### Calculated distance to the site's neighbours, substitution energy and change in volume per atom of gallium-doped crystals

For 8 gallium-doped crystals, the distance to the site's neighbours, substitution energy and change in volume per atom were calculated with PBE+D3(BJ) using the unnamed code, and the results are collected below.

```
crystal     crystal structure                                                                defect  mean distance to neighbours (Å)  substitution energy (eV)  change in volume (%)
PtSnTe4                  P2/m                                            Ga-doped, cell of 24 atoms                            2.853                      -0.1                -1.689
ZnSiSb2                   R3m                                            Ga-doped, cell of 28 atoms                            2.630                      -0.2                 0.636
TiSn2Se3S3               P3m1                                            Ga-doped, cell of 36 atoms                            2.555                       0.3                -1.379
TiSnS4                   P2/m                                            Ga-doped, cell of 24 atoms                            2.475                       0.2                -2.552
ZnIn2S4                P6_3mc                                            Ga-doped, cell of 42 atoms                            2.326                       0.0                 1.045
SnO                    P4/nmm  Ga-doped, −0.75% biaxial strain in the (001) plane, cell of 32 atoms                            2.166                       0.6                -1.265
MgZnH4O4                 C2/m                                            Ga-doped, cell of 40 atoms                            2.059                       4.2                 4.204
MgSnO2                     Pm                                            Ga-doped, cell of 24 atoms                            1.954                       3.3                -0.921
```

Values of substitution energy range from -0.2 eV for Ga-doped ZnSiSb2 to 4.2 eV for Ga-doped MgZnH4O4. Across the table, a larger distance to the site's neighbours generally occurs with a lower substitution energy. Exceptions exist. One is Ga-doped TiSn2Se3S3, whose distance to the site's neighbours of 2.555 Å is larger than the 2.326 Å of Ga-doped ZnIn2S4, while its substitution energy of 0.3 eV is higher than the 0.0 eV of Ga-doped ZnIn2S4. A mean substitution energy of 2.7 eV holds for the 3 crystals that contain oxygen, compared with 0.0 eV for the remaining ones.